### Table of minimum direct gap and electron affinity for films with (110) faces that contain arsenic

We consider 12 films with (110) faces that contain arsenic. Their minimum direct gap and electron affinity were computed in VASP 6.6.1 at the HSE06 level and are listed below. Each structure had first been relaxed with a different method, PBEsol.

```
crystal            crystal structure                     film  minimum direct gap (eV)  electron affinity (eV)
Ti2Rh2AsP(110)                     –    8 Å, P at the surface                     0.56                     3.6
Ga2AsP(110)                        –   8 Å, As at the surface                     2.28                     3.8
In3SbAs2(110)                      –  13 Å, Sb at the surface                     0.97                     3.9
InAs(110)                          –  11 Å, As at the surface                     1.31                     3.9
CdSnAs2(110)                   I-42d                    4.3 Å                     1.77                     4.0
Al2SbAs(110)                       –   8 Å, Sb at the surface                     1.62                     4.0
Al2AsP(110)                        –    8 Å, P at the surface                     2.37                     4.1
MgGeAs2(110)                   I-42d                    8.4 Å                     1.55                     4.1
ZnSnAs2(110)                   I-42d                    8.3 Å                     1.46                     4.2
Be5Sn5Sb6As4(110)                  –  11 Å, As at the surface                     0.79                     4.5
BAs(110)                           –  12 Å, As at the surface                     2.03                     4.7
AlAs(110)                zinc blende                    6.0 Å                     1.16                     4.9
```

Here the minimum direct gap does not follow the electron affinity in any clear way.